For 9 copper vacancies, the maximum atomic spin moment and maximum shift of a host atom below were computed with PBEsol using VASP.

```
crystal   crystal structure                                                      defect  max. spin moment of an atom (μB)  max. shift of a host atom (Å)
Al2CoCu              P4/mmm                                Cu vacancy, cell of 31 atoms                              0.35                          0.054
SrTiCuH6              F-43m                                Cu vacancy, cell of 35 atoms                              0.63                          0.150
Cu2PtWO6                R-3                                Cu vacancy, cell of 39 atoms                              0.22                          0.099
CrCuS2                  R3m                                Cu vacancy, cell of 27 atoms                              2.77                          0.089
CoCuAg2                  Cm  Cu vacancy (next to 5 Ag, 2 Co and 5 Cu), cell of 23 atoms                              1.74                          0.174
Na3CuO2                Ibam                                Cu vacancy, cell of 23 atoms                              0.15                          0.426
Ti2AlCu              P4/mmm                                Cu vacancy, cell of 31 atoms                              0.00                          0.083
Ni2CuO4              spinel                                Cu vacancy, cell of 27 atoms                              0.00                          0.067
InCuO2             P6_3/mmc                                Cu vacancy, cell of 31 atoms                              0.13                          0.167
```

No clear link between maximum shift of a host atom and maximum atomic spin moment appears in these values. The Cu vacancy in Na3CuO2 has the largest maximum shift of a host atom in the table, 0.426 Å, and the Cu vacancy in Al2CoCu the smallest, 0.054 Å.